**Films with (100) faces compared by minimum direct gap and ionisation energy**

Listed below are minimum direct gap and ionisation energy of 10 films with (100) faces. Every value was calculated with rev-vdW-DF2 using CP2K 2026.2. The crystal structures were relaxed beforehand with another method, PBE.

| crystal | crystal structure | film | minimum direct gap (eV) | ionisation energy (eV) |
|---|---|---|---|---|
| BaClF(100) | P4/nmm | 6.6 Å | 4.507 | 6.14 |
| Al2O3(100) | C2/m | 11.6 Å | 4.471 | 7.12 |
| Sr2ZrSnO6(100) | P4/mbm | 5.8 Å | 2.712 | 5.68 |
| Al2InP3(100) | Cmc2_1 | 17.9 Å | 2.075 | 5.71 |
| Si2Ge3Sn(100) | Pmn2_1 | 6.2 Å, H-capped | 1.588 | 4.91 |
| AlIn2AsP2(100) | Imm2 | 8.3 Å | 1.377 | 5.48 |
| TlBiSeS(100) | C2/m | 7.5 Å | 1.214 | 4.51 |
| Si2Ge2SnC(100) | Imm2 | 3.8 Å | 1.123 | 5.08 |
| Al2In3Sb3As2(100) | Imm2 | 8.9 Å | 0.738 | 4.75 |
| YSc4N5(100) | C2/m | 9.4 Å | 0.672 | 4.06 |

In most cases, the ionisation energy is higher where the minimum direct gap is larger. BaClF(100) runs against this: its minimum direct gap is larger than that of Al2O3(100) (4.507 eV against 4.471 eV), yet its ionisation energy, 6.14 eV, is lower than the 7.12 eV of Al2O3(100).